Here we look at 8 antimony-doped crystals that contain carbon. For each one, r2SCAN calculations in VASP gave the distance to the site's neighbours and change in volume per atom shown in the table.

| crystal | crystal structure | defect | mean distance to neighbours (Å) | change in volume (%) |
|---|---|---|---|---|
| TaC | rock salt | Sb-doped, cell of 54 atoms | 2.2489 | 0.84 |
| Hf2SnC | P6_3/mmc | Sb-doped, cell of 32 atoms | 3.1918 | -0.01 |
| MoSi3C4 | P3m1 | Sb-doped, cell of 32 atoms | 2.0689 | 2.63 |
| SiGe3C4 | P-43m | Sb-doped, cell of 32 atoms | 2.1085 | 2.90 |
| GeC | R3m | Sb-doped, cell of 30 atoms | 2.1226 | 2.49 |
| TiSiC2 | P3m1 | Sb-doped, cell of 48 atoms | 2.1118 | 1.77 |
| MoSi4C5 | P3m1 | Sb-doped, cell of 40 atoms | 2.0868 | 1.86 |
| Si4GeC3 | Amm2 | Sb-doped, cell of 32 atoms | 2.4202 | 1.26 |

Where the distance to the site's neighbours is larger, the change in volume per atom is usually smaller. An exception is Sb-doped SiGe3C4: its distance to the site's neighbours is larger than that of Sb-doped MoSi3C4 (2.1085 Å against 2.0689 Å), yet its change in volume per atom is larger (2.90 % against 2.63 %). The 5 crystals that contain silicon have a mean distance to the site's neighbours of 2.1592 Å, the others one of 2.5211 Å.